**Crystals that contain chlorine compared by mean nearest-neighbour distance, density and band gap**

Using r2SCAN in VASP, mean nearest-neighbour distance, density and band gap were calculated for 14 crystals that contain chlorine, and the table gives the results. The mean atomic mass needs no calculation of the crystal, since the formula fixes it.

| crystal | mean nearest-neighbour distance (Å) | density (g/cm³) | band gap (eV) | mean atomic mass (u) |
|---|---|---|---|---|
| Cu5Cl4F (I4/mmm) | 2.3142 | 4.8 | 0.268 | 47.85 |
| RbAuCl4 (P2_1/c) | 2.4688 | 3.9 | 1.668 | 70.71 |
| Mg4AsCl5 (P-62m) | 2.5176 | 2.3 | 3.191 | 34.94 |
| Li6VCl8 (Fm-3m) | 2.5194 | 2.3 | 2.586 | 25.08 |
| Sc2PCl (Fmmm) | 2.6194 | 3.2 | 0.000 | 39.08 |
| KNaHCl (I-4m2) | 2.6961 | 1.7 | 4.200 | 24.64 |
| BiCl3 (ReO3 type) | 2.6970 | 3.3 | 1.499 | 78.83 |
| K2ScAuCl6 (Fm-3m) | 2.7358 | 3.2 | 2.252 | 53.28 |
| NaAuCl2 (P4/mmm) | 2.7541 | 5.6 | 0.000 | 72.72 |
| NaAgBrCl (R3m) | 2.8192 | 4.4 | 2.872 | 61.55 |
| Cd2BiCl (R3m) | 2.8213 | 5.6 | 0.000 | 117.31 |
| CsGeCl3 (cubic perovskite) | 2.8513 | 3.5 | 0.986 | 62.38 |
| RbHgCl3 (cubic perovskite) | 2.8665 | 4.4 | 0.000 | 78.48 |
| Cs2Pb2Br5Cl (I4/mmm) | 3.1643 | 4.5 | 2.066 | 111.52 |

In most cases, the mean atomic mass is higher where the density is higher. Against the trend, the mean atomic mass of Cu5Cl4F (47.85 u) is lower than that of BiCl3 (78.83 u), even though the density of Cu5Cl4F is higher, 4.8 g/cm³ against 3.3 g/cm³. Although its atoms are heavier, BiCl3 is the less dense of the two because they take up more room: a volume per atom of 39.23 Å³ against 16.53 Å³ for Cu5Cl4F. Density is the mean atomic mass divided by the volume per atom, so the extra room outweighs the extra mass.